## Results for crystals that contain silicon: volume per atom, density and formation energy

We ran PBEsol calculations in VASP for 14 crystals that contain silicon, and the table gives their volume per atom, density and formation energy. Unlike the other columns, the mean atomic mass comes from the formula and was not calculated.

```
crystal        structure  volume per atom (Å³)  density (g/cm³)  formation energy (eV/atom)  mean atomic mass (u)
TiSi3O8               C2                  17.2            2.087                       −2.91                    22
SnSiO3                Cm                  13.3            4.875                       −2.03                    39
In2SiSnO7             Cm                  13.3            5.532                       −1.95                    44
Ni3Si2Ge            Pmm2                  11.8            7.135                       −0.44                    51
ZnCu3SiSn3P8          C2                  20.2            4.558                       −0.07                    56
TaSi5Ge6            Pmm2                  21.9            4.781                        0.27                    63
Si8GeSnPb2            Cm                  24.0            4.781                        0.25                    69
Si4Ge9Sn3           P3m1                  24.1            4.832                        0.08                    70
HfMnSi              Cmcm                  14.6            9.919                       −0.73                    87
Nb4SiGe2Sn3         Imm2                  20.6            7.279                        0.02                    90
SiSn3                R3m                  31.0            5.146                        0.11                    96
NiPdPt2Ir4Si8         Cm                  14.1           11.370                       −0.74                    97
Ni3PtSiPb           P3m1                  14.1           11.921                       −0.18                   101
NbIr2MoSi2        Pmc2_1                  14.3           12.159                       −0.73                   105
```

Crystals with a larger volume per atom mostly have a higher formation energy as well. TiSi3O8 and Ni3Si2Ge go against this. The volume per atom is 17.2 Å³ for TiSi3O8 and 11.8 Å³ for Ni3Si2Ge, while the formation energy is −2.91 eV/atom for TiSi3O8 and −0.44 eV/atom for Ni3Si2Ge, so TiSi3O8 has the lower formation energy despite its larger volume per atom. For the volume per atom, the two ends of the table are Ni3Si2Ge at 11.8 Å³ and SiSn3 at 31.0 Å³.